# Crystals of space group R-3m: elastic constant C11 and volume per atom

Consider 12 crystals of space group R-3m. For each of them, elastic constant C11 and volume per atom were calculated with PBEsol, using VASP 6.6.1, and the results are collected in the table.

```
crystal	C11 (GPa)	volume per atom (Å³)
Pb2TeS	89.29	29.322
AuIrSe2	139.90	21.925
GaAlN2	544.26	8.851
CoPdO2	332.82	10.073
LuAgS2	144.58	19.731
Ca2AsBr	71.61	27.420
BaSnS2	83.33	28.140
CsNaH2	21.09	21.287
BaZn	48.57	31.857
CsLaCl4	39.40	32.545
Ta2Al3Pt	336.59	15.307
NaP3	16.30	30.430
```

Reading down the column, CsLaCl4 has the largest volume per atom, 32.545 Å³, and GaAlN2 the smallest, 8.851 Å³. Next, set elastic constant C11 against volume per atom. On the whole, the crystals with a higher elastic constant C11 are those with a smaller volume per atom. Pb2TeS runs against this trend. Its elastic constant C11 is higher than that of CsNaH2 (89.29 GPa against 21.09 GPa), yet its volume per atom is larger (29.322 Å³ against 21.287 Å³).